The workflow computed electron affinity and ionisation energy for 8 films with (10-10) faces. It used rSCAN as the method and VASP as the program. The results are collected in the following table. PBEsol was used for an earlier relaxation of the crystal structures.

| crystal | crystal structure | film | electron affinity (eV) | ionisation energy (eV) |
|---|---|---|---|---|
| Sc2Al3GaN6(10-10) | – | 9 Å, Sc at the surface | 1.632 | 4.014 |
| GaAs(10-10) | wurtzite | 13.8 Å | 3.987 | 5.158 |
| Al3GaIn2N6(10-10) | – | 9 Å, In at the surface | 3.834 | 5.335 |
| AlN(10-10) | wurtzite | 13.5 Å | 2.794 | 5.927 |
| CdSe(10-10) | wurtzite | 7.5 Å | 4.251 | 5.970 |
| Al5GaN6(10-10) | – | 9 Å, Al at the surface | 2.839 | 6.143 |
| AgCl(10-10) | wurtzite | 10.9 Å | 4.841 | 6.723 |
| YF3(10-10) | P-3m1 | 17.0 Å | 1.526 | 9.494 |

Of all crystals in the table, YF3(10-10) has the highest ionisation energy, with 9.494 eV. Sc2Al3GaN6(10-10) has the lowest, with 4.014 eV. Knowing the ionisation energy of a crystal in this table says little about its electron affinity. Of the crystals in the table, 4 contain gallium. Their mean ionisation energy is 5.162 eV. For the rest the mean is 7.028 eV.